### Films that contain nickel: mean nearest-neighbour distance, work function and surface energy

What we had here were 8 films that contain nickel, and for each of them we calculated the mean nearest-neighbour distance, work function and surface energy with LDA, using CP2K.

| crystal | crystal structure | film | mean nearest-neighbour distance (Å) | work function (eV) | surface energy (J/m²) |
|---|---|---|---|---|---|
| NiS(11-20) | R3m | 9.4 Å | 2.16 | 5.3 | 1.054 |
| NiTeSe(11-20) | P3m1 | 5.6 Å | 2.35 | 5.0 | 0.860 |
| NiSb(10-10) | NiAs type | 13.6 Å | 2.51 | 4.7 | 1.091 |
| NiGe(11-20) | R-3m | 9.8 Å | 2.35 | 4.6 | 1.001 |
| Al2Ni(100) | C2/m | 6.4 Å | 2.50 | 4.6 | 1.326 |
| Ni2B(100) | I4/mcm | 9.8 Å | 2.01 | 4.5 | 3.408 |
| AlNi(11-20) | R-3m | 8.1 Å | 2.39 | 4.4 | 2.087 |
| LaNi2P2(100) | I4/mmm | 4.0 Å | 2.31 | 3.7 | 1.609 |

For work function, the range ran from 3.7 eV for LaNi2P2(100) up to 5.3 eV for NiS(11-20). Crystals whose surface energy was higher usually had a work function that was smaller, with some exceptions. Ni2B(100) and LaNi2P2(100) were among the cases that broke the trend. With 3.408 J/m², Ni2B(100) had a surface energy that was higher than the 1.609 J/m² of LaNi2P2(100), and still its work function of 4.5 eV was larger than the 3.7 eV of LaNi2P2(100).